### Defect formation energy, maximum shift of a host atom and outward shift of the neighbours of titanium vacancies

The table lists defect formation energy, maximum shift of a host atom and outward shift of the neighbours for 9 titanium vacancies, calculated with PBEsol in the unnamed code.

| crystal | crystal structure | defect | defect formation energy (eV) | max. shift of a host atom (Å) | mean outward shift of neighbours (Å) |
|---|---|---|---|---|---|
| NaTiO2 | R3m | Ti vacancy, cell of 27 atoms | 1.4 | 0.5 | 0.174 |
| TiNbB2 | Amm2 | Ti vacancy, cell of 27 atoms | 5.3 | 0.1 | 0.042 |
| BaSrTi2O6 | R3m | Ti vacancy (site 1 of 2), cell of 39 atoms | 15.0 | 0.2 | 0.111 |
| TiO2 | Imma | Ti vacancy, +3% biaxial strain in the (100) plane, cell of 29 atoms | 15.6 | 0.5 | 0.235 |
| HfTi2NbO8 | Cm | Ti vacancy (site 2 of 2), cell of 35 atoms | 7.2 | 0.3 | 0.183 |
| ZrTiH2 | Pmmm | Ti vacancy, cell of 31 atoms | 2.8 | 0.2 | -0.151 |
| LaTiGe2 | Cmcm | Ti vacancy, cell of 31 atoms | 2.2 | 0.1 | -0.041 |
| TiS2 | – | Ti vacancy, sheet, cell of 47 atoms | 7.6 | 0.1 | 0.000 |
| TiPtGe | R3m | Ti vacancy, −0.5% biaxial strain in the (111) plane, cell of 23 atoms | 4.3 | 0.0 | -0.001 |

A larger outward shift of the neighbours tends to go with a larger maximum shift of a host atom in this set. The Ti vacancy in TiNbB2 and the Ti vacancy in ZrTiH2 go against this: the Ti vacancy in TiNbB2 has the larger outward shift of the neighbours (0.042 Å against -0.151 Å), yet its maximum shift of a host atom is smaller, 0.1 Å against 0.2 Å.